Below, the formation energy and Fermi velocity are listed for 10 crystals that contain selenium. These values were obtained from calculations with r2SCAN in VASP 6.6.1.

```
crystal     structure  formation energy (eV/atom)  mean Fermi velocity (×10⁵ m/s)
AuSbTeSe          R3m                       -0.05                            8.89
InAuSe2           R3m                       -0.20                            3.34
PdTeSe           P3m1                       -0.33                            5.99
GaInSe2        P4/mmm                       -0.46                            8.26
ZnCuSe2           R3m                       -0.49                            4.49
InSe           I4/mmm                       -0.60                            3.13
V2SeS            Imm2                       -0.74                            3.12
YSe          wurtzite                       -1.50                            1.56
YSe       zinc blende                       -1.61                            5.65
EuSe        rock salt                       -2.35                            1.52
```

- Where the Fermi velocity is higher, the formation energy is mostly higher too.
- This does not hold for YSe (zinc blende) and InSe. The Fermi velocity of YSe (zinc blende) is higher (5.65 ×10⁵ m/s against 3.13 ×10⁵ m/s), but its formation energy is lower, at -1.61 eV/atom against -0.60 eV/atom.
- The Fermi velocity is highest for AuSbTeSe (8.89 ×10⁵ m/s) and lowest for EuSe (1.52 ×10⁵ m/s).